# Computed minimum direct gap and layer spacing, sheets that contain iodine

This data set lists the minimum direct gap and layer spacing of 10 sheets that contain iodine. All values were calculated with PBE+D3(BJ) in VASP.

| crystal | form | minimum direct gap (eV) | layer spacing (Å) |
|---|---|---|---|
| LiIO4 | 5 layers | 1.78 | 3.050 |
| CuAgI2 | 2 layers | 1.46 | 6.210 |
| CdIBr | 4 layers | 1.62 | 6.588 |
| CdI2 | parallel, I over a deeper I | 2.53 | 6.862 |
| Zn2PI | parallel, I over I | 0.73 | 7.037 |
| MgI2 | turned 180°, I over I | 3.94 | 7.518 |
| CuI | parallel, I over I | 1.87 | 7.710 |
| In2SbI | 2 layers | 0.79 | 8.815 |
| ZrHfI2N2 | 3 layers | 1.83 | 10.405 |
| Hf2IBrN2 | parallel, I over Br | 1.86 | 10.521 |

No consistent link between minimum direct gap and layer spacing is apparent in these data. The largest minimum direct gap in the table belongs to MgI2 (3.94 eV), and the smallest to Zn2PI (0.73 eV).